The surface energy, minimum direct gap and mean nearest-neighbour distance listed here for 13 films with (11-20) faces that contain oxygen are calculated values. We obtained them with PBEsol in the unnamed plane-wave code.

```
crystal           crystal structure    film  surface energy (J/m²)  minimum direct gap (eV)  mean nearest-neighbour distance (Å)
Al2O3(11-20)                    R3m   7.5 Å                  1.671                    3.345                                1.794
Al3GaO6(11-20)                  R-3   9.8 Å                  1.616                    3.456                                1.815
RbSrCO3F(11-20)               P-6m2  10.5 Å                  0.449                    3.754                                1.839
MgTiO3(11-20)                   R3c   7.6 Å                  1.431                    3.119                                1.874
KBrO3(11-20)                    R3m  14.8 Å                  0.162                    3.882                                1.893
GaBiTeO6(11-20)                P312   5.2 Å                  1.041                    2.143                                1.901
ScZnInO4(11-20)                 R3m   5.1 Å                  1.187                    1.749                                1.959
LaAlO3(11-20)                  R-3c  10.7 Å                  1.416                    3.744                                1.968
ZnCdO2(11-20)                  P3m1  16.8 Å                  0.703                    0.415                                1.994
ZnCd2HgO4(11-20)               P3m1   3.5 Å                  0.387                    1.476                                2.013
ScInO3(11-20)                   R3c  10.8 Å                  1.423                    2.110                                2.045
HfCdO3(11-20)                   R3c  11.0 Å                  1.249                    2.276                                2.048
CdSnO3(11-20)                   R3c  11.1 Å                  1.196                    0.744                                2.063
```

As a rule, the mean nearest-neighbour distance is smaller where the minimum direct gap is larger. This is a tendency, not a strict law. KBrO3(11-20) and Al2O3(11-20) go against this tendency. KBrO3(11-20) has the larger minimum direct gap of the two (3.882 eV against 3.345 eV), yet its mean nearest-neighbour distance (1.893 Å) is larger than that of Al2O3(11-20) (1.794 Å). Compare LaAlO3(11-20) with MgTiO3(11-20) as well: LaAlO3(11-20) has the larger minimum direct gap of the two, 3.744 eV against 3.119 eV, and still its mean nearest-neighbour distance, 1.968 Å, is larger than the 1.874 Å found for MgTiO3(11-20). KBrO3(11-20) has the largest minimum direct gap in the table, at 3.882 eV. The smallest minimum direct gap belongs to ZnCdO2(11-20), at 0.415 eV. Of the crystals in the table, 4 contain cadmium. Their minimum direct gap averages 1.228 eV, while the other crystals average 3.034 eV.